**Elastic constant C12, Poisson's ratio and longitudinal speed of sound of crystals of space group Fm-3m**

So what's in the table: 12 crystals of space group Fm-3m, with elastic constant C12, Poisson's ratio and longitudinal speed of sound for each, worked out using LDA in SIESTA.

```
crystal     C12 (GPa)  Poisson's ratio  longitudinal speed of sound (km/s)
K2InAgCl6          23           0.4057                                 3.9
Cs2CdPbF6          35           0.3480                                 4.0
TiSnPb2O6         124           0.3447                                 5.6
Cs2InAgCl6         25           0.3278                                 3.8
Sr2CaMoO6          61           0.3224                                 6.6
KBa2BrO6           42           0.2823                                 5.4
Ba2CaMoO6          66           0.2617                                 6.3
Ba2LiBrO6          81           0.2578                                 5.6
Ba2NaBrO6          60           0.2413                                 5.7
Li3In              26           0.2377                                 4.2
Ba2TiSnO6         104           0.2353                                 6.9
Sr2VAlO6          125           0.2285                                 8.3
```

Crystals with a higher longitudinal speed of sound mostly have a lower Poisson's ratio. One exception is Sr2CaMoO6 against Li3In: Sr2CaMoO6 has the higher longitudinal speed of sound (6.6 km/s versus 4.2 km/s), but its Poisson's ratio is higher, 0.3224 versus 0.2377. Calculations like these don't tell us whether all of these crystals can actually be made. Some of them exist only on paper.